### Calculated band gap and mean nearest-neighbour distance for a set of crystals of space group P6_3/mmc

I calculated the band gap and mean nearest-neighbour distance of 9 crystals of space group P6_3/mmc with GFN1-xTB in tblite. The results are in the table.

| crystal | band gap (eV) | mean nearest-neighbour distance (Å) |
|---|---|---|
| AgCl | 2.52 | 2.625 |
| W3MoSe8 | 1.25 | 2.526 |
| Ti2S | 0.00 | 2.522 |
| WSe2 | 1.35 | 2.520 |
| Ge | 0.00 | 2.505 |
| CuBr | 1.00 | 2.453 |
| WS2 | 1.85 | 2.417 |
| NbW3S8 | 0.00 | 2.411 |
| SiC | 1.56 | 1.834 |

Close in mean nearest-neighbour distance (2.522 Å for Ti2S, 2.520 Å for WSe2), the two differ clearly in band gap: 0.00 eV and 1.35 eV. For this set, the mean nearest-neighbour distance and the band gap appear unrelated.